Project table of crystals of space group F-43m that contain ruthenium with minimum optical phonon frequency and lattice parameter a

The table below lists the minimum optical phonon frequency and lattice parameter a of 10 crystals of space group F-43m that contain ruthenium, all calculated with SevenNet-l3i5 in SevenNet.

```json
[
  {"crystal": "BaCaRuBO6", "min. optical phonon at Γ (cm⁻¹)": -693.87, "a (Å)": 7.60},
  {"crystal": "CaRuPbBiO6", "min. optical phonon at Γ (cm⁻¹)": -231.06, "a (Å)": 8.39},
  {"crystal": "BaCaInRuO6", "min. optical phonon at Γ (cm⁻¹)": -197.07, "a (Å)": 8.21},
  {"crystal": "CaZrRuPbO6", "min. optical phonon at Γ (cm⁻¹)": -176.94, "a (Å)": 8.13},
  {"crystal": "BaCaGaRuO6", "min. optical phonon at Γ (cm⁻¹)": -173.25, "a (Å)": 7.96},
  {"crystal": "MgZrRuSn", "min. optical phonon at Γ (cm⁻¹)": -74.16, "a (Å)": 6.75},
  {"crystal": "MgZrAlRu", "min. optical phonon at Γ (cm⁻¹)": 80.16, "a (Å)": 6.52},
  {"crystal": "MgZrZnRu", "min. optical phonon at Γ (cm⁻¹)": 89.63, "a (Å)": 6.49},
  {"crystal": "Fe2RuSn", "min. optical phonon at Γ (cm⁻¹)": 103.02, "a (Å)": 6.16},
  {"crystal": "CoNi2Ru", "min. optical phonon at Γ (cm⁻¹)": 142.39, "a (Å)": 5.70}
]
```

The largest lattice parameter a belongs to CaRuPbBiO6, with 8.39 Å, and the smallest lattice parameter a to CoNi2Ru, with 5.70 Å. On the whole, the lattice parameter a goes down as the minimum optical phonon frequency goes up. Expect some exceptions.

For BaCaInRuO6 and BaCaRuBO6 the rule breaks down. The minimum optical phonon frequency is -197.07 cm⁻¹ for BaCaInRuO6 and -693.87 cm⁻¹ for BaCaRuBO6, while the lattice parameter a is 8.21 Å for BaCaInRuO6 and 7.60 Å for BaCaRuBO6, so the lattice parameter a of BaCaInRuO6 is larger. For the 5 entries that contain calcium, the mean lattice parameter a comes to 8.06 Å. For all other entries it is 6.32 Å. Phonon frequencies below zero in this table are imaginary frequencies. They mean the structure is not stable in this form, so do not treat it as a finished result.